# Crystals that contain phosphorus and their calculated minimum direct gaps

The minimum direct gaps given here for 14 crystals that contain phosphorus were obtained by calculation, with G0W0@PBE as the method and ABINIT 10.8.3 as the code. Structural relaxation was carried out earlier with PBEsol, and the relaxed structures served as input for these calculations. While the other values are calculated, the mean atomic mass is simply obtained from the chemical formula. These calculations leave open whether all the crystals can be made, since some of them have so far existed only on paper.

\begin{tabular}{lrrr}
\hline
crystal & structure & mean atomic mass (u) & minimum direct gap (eV) \\
\hline
AlBPN & P3m1 & 20.7 & 2.3 \\
Cs4PCl & P-6m2 & 99.7 & 1.5 \\
Al2InAsP2 & P3m1 & 50.9 & 2.4 \\
Al2InP3 & P3m1 & 43.6 & 2.7 \\
GaP & wurtzite & 50.3 & 2.0 \\
AlB2PN2 & P3m1 & 17.9 & 2.2 \\
LiBeP & P4/nmm & 15.6 & 2.4 \\
Ga3AsP2 & P3m1 & 57.7 & 1.8 \\
Al3As2P & P3m1 & 43.6 & 2.9 \\
CdHgPBr & Pmm2 & 106.0 & 2.0 \\
AlP & zinc blende & 29.0 & 4.1 \\
LiPF4 & P-43m & 19.0 & 6.5 \\
RbCaInP2 & P-4m2 & 60.5 & 1.7 \\
Al2GaAs2P & P3m1 & 50.8 & 2.0 \\
\hline
\end{tabular}

For most pairs of crystals in the table, the one whose minimum direct gap is larger has the lower mean atomic mass. The comparison between Al3As2P and AlB2PN2 departs from this pattern, since Al3As2P has the larger minimum direct gap, 2.9 eV against 2.2 eV, while its mean atomic mass is higher, 43.6 u against 17.9 u. Looking at the minimum direct gap column, LiPF4 stands at the top with 6.5 eV, whereas Cs4PCl, at 1.5 eV, has the smallest minimum direct gap of the table.